Data set of maximum gap near the Fermi level and substitution energy for antimony-doped crystals that contain germanium

The table below contains 8 antimony-doped crystals that contain germanium. For each of them it gives the maximum gap near the Fermi level and substitution energy, which were calculated with PBEsol using GPAW.

| crystal | crystal structure | defect | max. gap near the Fermi level (eV) | substitution energy (eV) |
|---|---|---|---|---|
| Mg3ZnGe2O8 | R-3m | Sb-doped, cell of 28 atoms | 1.21 | 2.262 |
| Li2GePbSe4 | I-4 | Sb-doped, cell of 32 atoms | 0.40 | 1.392 |
| Si9Ge5 | R3m | Sb-doped, cell of 42 atoms | 0.43 | 1.032 |
| Si7Ge3 | R3m | Sb-doped, cell of 30 atoms | 0.31 | 0.946 |
| Si3Ge7 | Imm2 | Sb-doped, cell of 30 atoms | 0.29 | 0.930 |
| SiGe2 | I-4m2 | Sb-doped, cell of 30 atoms | 0.45 | 0.880 |
| Si7Ge | Pmm2 | Sb-doped, cell of 32 atoms | 0.27 | 0.835 |
| Si3Ge4Sn | I2_12_12_1 | Sb-doped, cell of 32 atoms | 0.21 | 0.765 |

Sb-doped Mg3ZnGe2O8 has the largest maximum gap near the Fermi level in this set, 1.21 eV, while Sb-doped Si3Ge4Sn has the smallest, 0.21 eV. There is a tendency, with some exceptions, for the maximum gap near the Fermi level to be larger in crystals where the substitution energy is higher. Not every pair follows the trend. Sb-doped Li2GePbSe4, whose substitution energy is higher than that of Sb-doped SiGe2 (1.392 eV versus 0.880 eV), has a maximum gap near the Fermi level of 0.40 eV, which is smaller than the 0.45 eV found for Sb-doped SiGe2. For all defects, the charge is zero and the energy is based on exchanging atoms with the pure elements.